### Results for crystals of space group Pmm2: minimum direct gap, volume per atom and density

Here the calculated minimum direct gap, volume per atom and density are shown for 11 crystals of space group Pmm2. The values come from LDA calculations carried out in SIESTA. The mean atomic mass follows from the formula of each crystal, so it is known before any calculation is run.

```
crystal     mean atomic mass (u)  minimum direct gap (eV)  volume per atom (Å³)  density (g/cm³)
AlIn3As4                      84                    0.231                  26.2              5.3
AlInSbAs                      85                    0.256                  28.0              5.0
BeCd2HgSe4                    94                    0.461                  24.4              6.4
Al3Ga3P5N                     38                    1.109                  18.4              3.5
ScAlSb2O6                     41                    1.170                  12.2              5.6
ZnHgPI                       106                    1.296                  27.0              6.5
TiSnN2Cl2                     44                    1.371                  17.2              4.3
ZnSn3O4                       61                    1.647                  16.7              6.0
Zr2HfTiO8                     45                    1.779                  10.2              7.3
BaSrTi2O6                     42                    2.062                  11.9              5.8
In2BrClO2                     63                    2.133                  19.6              5.3
```

The volume per atom mostly follows the mean atomic mass, so that a higher mean atomic mass tends to come with a larger volume per atom. This does not hold for Zr2HfTiO8 and Al3Ga3P5N. Although Zr2HfTiO8 has the higher mean atomic mass of the two (45 u against 38 u), its volume per atom is smaller, at 10.2 Å³ against 18.4 Å³. If only the 5 crystals that contain oxygen are considered, the mean volume per atom is 14.1 Å³. The remaining crystals give a mean of 23.5 Å³. The largest volume per atom in the table belongs to AlInSbAs (28.0 Å³), and the smallest to Zr2HfTiO8 (10.2 Å³).